For 9 crystals of space group Immm, the density and volume per atom were calculated with r2SCAN using VASP. The results are tabulated below. Mean atomic mass was not a result of the runs. It was worked out from each formula.

```
crystal    density (g/cm³)  mean atomic mass (u)  volume per atom (Å³)
Sc2Al                  2.8                  39.0                  22.9
Br                     4.2                  79.9                  31.6
YSe2                   5.3                  82.3                  25.8
SnO3                   6.4                  41.7                  10.8
CeO2                   7.1                  57.4                  13.4
La2FeCo2C              7.2                  77.3                  17.9
CuSb                   7.9                  92.7                  19.5
YbB                    8.4                  91.9                  18.1
Pt                    20.9                 195.1                  15.5
```

A higher density tended to go with a higher mean atomic mass in this table. One case ran the other way: SnO3, with the higher density (6.4 g/cm³ against 4.2 g/cm³ for Br), had a mean atomic mass of 41.7 u, lower than the 79.9 u of Br. The volume per atom of Br was 31.6 Å³, that of SnO3 10.8 Å³. This larger volume outweighed the heavier atoms of Br, so Br came out less dense. Density being mean atomic mass over volume per atom, nothing else was needed to explain it. Of the crystals in the table, Pt had the highest density (20.9 g/cm³) and Sc2Al the lowest density (2.8 g/cm³).